### Table of mean nearest-neighbour distance and surface energy for films that contain zinc

For 13 films that contain zinc, the mean nearest-neighbour distance and surface energy were calculated with SevenNet-l3i5 using SevenNet and are given below.

| crystal | crystal structure | film | mean nearest-neighbour distance (Å) | surface energy (J/m²) |
|---|---|---|---|---|
| ScZnAlO4(11-20) | R3m | 4.8 Å | 1.886 | 1.26 |
| Zn2CdS3(100) | Cmc2_1 | 5.9 Å | 2.326 | 0.38 |
| Zn4CdSe5(100) | I-4m2 | 6.2 Å | 2.463 | 0.36 |
| Mg3Zn2O5(100) | C2/m | 13.0 Å | 2.032 | 2.15 |
| Zn4Te2SeS(010) | Cm | 6.3 Å | 2.423 | 0.28 |
| ZnSnO3(0001) | R-3 | 14.0 Å | 2.022 | 0.33 |
| InGaZnO4(11-20) | R3m | 6.7 Å | 1.960 | 0.93 |
| ZnAl(11-20) | R-3m | 7.2 Å | 2.710 | 0.81 |
| MgZn2O3(010) | Imm2 | 4.9 Å | 1.909 | 0.91 |
| Zn2TeSe(11-20) | R3m | 6.3 Å | 2.483 | 0.27 |
| BaZnSO(100) | Cmcm | 3.9 Å | 2.183 | 0.36 |
| Zn2CdHg3Te6(010) | Cm | 6.7 Å | 2.712 | 0.11 |
| Mg2ZnO3(010) | Immm | 4.3 Å | 2.129 | 0.77 |

Values of mean nearest-neighbour distance extend from 1.886 Å, calculated for ScZnAlO4(11-20), up to 2.712 Å, calculated for Zn2CdHg3Te6(010). A general tendency is observed for the mean nearest-neighbour distance to fall as the surface energy rises. One departure is seen for ZnAl(11-20), whose surface energy of 0.81 J/m² is higher than the 0.33 J/m² of ZnSnO3(0001), while its mean nearest-neighbour distance of 2.710 Å is larger than the 2.022 Å of ZnSnO3(0001).